**Maximum shift of a host atom, density of states near the Fermi level and defect formation energy for point defects in crystals that contain silver**

Listed below are 11 point defects in crystals that contain silver. For each, the maximum shift of a host atom, density of states near the Fermi level and defect formation energy were calculated with PBE, using VASP.

```
crystal     crystal structure                                                        defect  max. shift of a host atom (Å)  DOS within 0.4 eV of the Fermi level (states/eV per atom)  defect formation energy (eV)
Ag3As                P6_3/mmc                                  As vacancy, cell of 23 atoms                            0.1                                                       0.33                         0.770
MgAg2                    C2/m                                  Mg vacancy, cell of 35 atoms                            0.1                                                       0.32                         0.766
Mg2CuAgSb2                R3m                             Li interstitial, cell of 25 atoms                            0.1                                                       0.19                        -0.105
Li2AgSn                 F-43m          Li vacancy (next to 4 Ag and 4 Li), cell of 31 atoms                            0.3                                                       0.29                         1.256
AgAu                     R-3m                           Au-on-Ag antisite, cell of 32 atoms                            0.0                                                       0.28                        -0.093
AgInTe2                   R3m                                  In vacancy, cell of 27 atoms                            0.3                                                       0.35                         1.492
Ti2Ag                  I4/mmm                           Ag-on-Ti antisite, cell of 27 atoms                            0.0                                                       0.85                         0.616
Zr3Ag4Ge2               P-62m                                  Ge vacancy, cell of 26 atoms                            0.4                                                       0.58                         2.676
In2Ag4SnSb               Pmm2                                  Sn vacancy, cell of 31 atoms                            1.4                                                       0.38                         0.091
CuAgAs2S2              Pmn2_1                           Cu-on-Ag antisite, cell of 24 atoms                            0.3                                                       0.10                        -0.238
ZnAg3                    Cmmm  Zn-on-Ag antisite (next to 10 Ag and 2 Zn), cell of 32 atoms                            0.0                                                       0.27                        -0.103
```

A higher density of states near the Fermi level tends to go with a higher defect formation energy. The rule does not hold for every pair. The Sn vacancy in In2Ag4SnSb and the Li vacancy in Li2AgSn go against this tendency. The Sn vacancy in In2Ag4SnSb has the higher density of states near the Fermi level of the two (0.38 states/eV per atom against 0.29 states/eV per atom). Yet its defect formation energy is lower (0.091 eV against 1.256 eV). Likewise, the Ag-on-Ti antisite in Ti2Ag runs against the tendency when compared with the In vacancy in AgInTe2. Its density of states near the Fermi level of 0.85 states/eV per atom is higher than the 0.35 states/eV per atom of the In vacancy in AgInTe2. Its defect formation energy of 0.616 eV is lower than the 1.492 eV of the In vacancy in AgInTe2. The defect formation energy ranges from -0.238 eV for the Cu-on-Ag antisite in CuAgAs2S2 to 2.676 eV for the Ge vacancy in Zr3Ag4Ge2. Only neutral defects are considered. Their energies assume exchange of atoms with the pure elements.